### Mean nearest-neighbour distance, electron affinity and band gap for a set of films with (100) faces

The mean nearest-neighbour distance, electron affinity and band gap of 13 films with (100) faces were computed with PBEsol in GPAW. The table collects the results.

| crystal | crystal structure | film | mean nearest-neighbour distance (Å) | electron affinity (eV) | band gap (eV) |
|---|---|---|---|---|---|
| KAg2SbTe4(100) | I-42m | 18.3 Å | 2.8146 | 4.196 | 0.383 |
| RbLiSe(100) | P4/nmm | 6.8 Å | 2.8042 | 2.174 | 1.857 |
| Cd3Te2Se(100) | I-4m2 | 9.0 Å | 2.6805 | 4.065 | 1.274 |
| NaLiGa2Te4(100) | I-4 | 6.8 Å | 2.6247 | 3.767 | 1.363 |
| AlGa2SbAs2(100) | Pmn2_1 | 8.2 Å | 2.4804 | 4.131 | 0.831 |
| KLiZnS2(100) | I-4m2 | 7.8 Å | 2.4779 | 2.804 | 2.603 |
| Ag2S(100) | Cmcm | 7.0 Å | 2.4087 | 4.318 | 0.696 |
| Bi2SeO2(100) | I4/mmm | 3.9 Å | 2.2648 | 3.500 | 1.516 |
| ZnP2(100) | Pna2_1 | 18.4 Å | 2.2281 | 3.716 | 1.330 |
| ZrO2(100) | Pca2_1 | 5.3 Å | 1.9986 | 3.647 | 3.721 |
| SrCaTi2O6(100) | I-42m | 8.1 Å | 1.9842 | 3.730 | 2.481 |
| Si2GeC(100) | Pmn2_1 | 6.7 Å | 1.9808 | 4.550 | 0.337 |
| ZrTiO4(100) | Pmn2_1 | 5.8 Å | 1.8402 | 3.468 | 4.080 |

The largest electron affinity in the table is that of Si2GeC(100), 4.550 eV. The smallest is that of RbLiSe(100), 2.174 eV. Crystals with a larger electron affinity mostly have a smaller band gap. Compare ZrO2(100) and RbLiSe(100). The electron affinity is 3.647 eV for ZrO2(100) and 2.174 eV for RbLiSe(100). The band gap of ZrO2(100), 3.721 eV, is nevertheless larger than that of RbLiSe(100), 1.857 eV. SrCaTi2O6(100) and Bi2SeO2(100) likewise depart from the trend. Of the two, SrCaTi2O6(100) has the larger electron affinity (3.730 eV and 3.500 eV). The band gap of SrCaTi2O6(100) (2.481 eV) is nonetheless larger than that of Bi2SeO2(100) (1.516 eV). The electron affinity of ZnP2(100) (3.716 eV) is close to that of ZrO2(100) (3.647 eV). The band gap, however, is 1.330 eV for ZnP2(100) and 3.721 eV for ZrO2(100).